Calculated effective electron mass and effective hole mass for crystals that contain selenium

I ran PBEsol calculations in FLEUR MaX-R8.1 for 9 crystals that contain selenium and collected their effective electron mass and effective hole mass in the table below. Before these calculations I had relaxed all crystal structures with PBE+D3(BJ).

| crystal | structure | electron mass (mₑ) | hole mass (mₑ) |
|---|---|---|---|
| WMoTe2Se2 | P3m1 | 0.453 | 1.040 |
| InBiTeSe2 | R3m | 0.182 | 0.409 |
| WSe2 | P6_3/mmc | 0.439 | 0.833 |
| GaInSeS | R3m | 0.106 | 0.194 |
| BiAsTeSe2 | R3m | 0.112 | 0.161 |
| Sc2Se3 | R-3m | 0.516 | 0.666 |
| HfSnSe3S | P3m1 | 0.379 | 0.561 |
| GaInTeSe | R3m | 0.063 | 0.110 |
| WMoSe2S2 | P-6m2 | 0.612 | 0.746 |

Sorting by effective electron mass roughly sorts by effective hole mass too, since larger effective electron masses tend to come with larger effective hole masses. One pair that does not fit is Sc2Se3 (effective electron mass 0.516 mₑ, effective hole mass 0.666 mₑ) and WSe2 (effective electron mass 0.439 mₑ, effective hole mass 0.833 mₑ). The effective electron mass of Sc2Se3 is larger, and still its effective hole mass is smaller. The effective electron mass ranges from 0.063 mₑ for GaInTeSe to 0.612 mₑ for WMoSe2S2.